The table below lists the elastic constant C33, elastic constant C11, elastic constant C13 and formation energy of 14 crystals that contain zirconium, all of which I calculated with PET-MAD-S 1.6 in UPET.

| crystal | structure | C33 (GPa) | C11 (GPa) | C13 (GPa) | formation energy (eV/atom) |
|---|---|---|---|---|---|
| Ba2ZrHfSe6 | P-3m1 | 89.7 | 74.16 | 12.9 | -1.8891 |
| Zr2TiZn | P4/mmm | 96.1 | 125.49 | 90.2 | -0.1248 |
| Zr2HfMoF12 | R-3m | 92.6 | 130.49 | 80.2 | -3.2897 |
| ScZrH4 | R-3m | 197.2 | 181.32 | 33.9 | -0.6877 |
| ZrHfSiN | R3m | 328.9 | 260.97 | 110.0 | -1.1797 |
| Zr2Nb2CN | P4mm | 274.5 | 270.01 | 106.1 | -0.7323 |
| ZrHfN2 | R3m | 276.3 | 274.35 | 133.6 | -1.6559 |
| ZrNbRuC | P-6m2 | 389.7 | 351.71 | 146.7 | -0.5028 |
| ZrHf3Nb2N6 | P3m1 | 327.0 | 364.69 | 174.3 | -1.6882 |
| ZrHf4N5 | R-3m | 344.9 | 387.84 | 163.1 | -1.9262 |
| Zr4Hf3C2N5 | I4mm | 480.8 | 390.11 | 72.9 | -1.7270 |
| Zr2HfTi2N5 | I4/mmm | 459.8 | 405.62 | 92.1 | -1.9277 |
| ZrHf2Nb2N5 | I4mm | 472.7 | 406.65 | 99.0 | -1.6352 |
| ZrNb4C2N3 | R3m | 366.1 | 415.42 | 202.7 | -1.1145 |

Of all the crystals in the table, Zr2TiZn has the highest formation energy (-0.1248 eV/atom) and Zr2HfMoF12 the lowest (-3.2897 eV/atom). I could not find any clear relation between the formation energy and the elastic constant C13 in this table. A similar formation energy does not mean a similar elastic constant C13 here. Ba2ZrHfSe6 and ZrHf4N5 have formation energies of -1.8891 eV/atom and -1.9262 eV/atom, but elastic constants C13 of 12.9 GPa and 163.1 GPa. Averaged over the 9 crystals that contain hafnium, the formation energy is -1.8799 eV/atom. For the remaining crystals the average is -0.6324 eV/atom.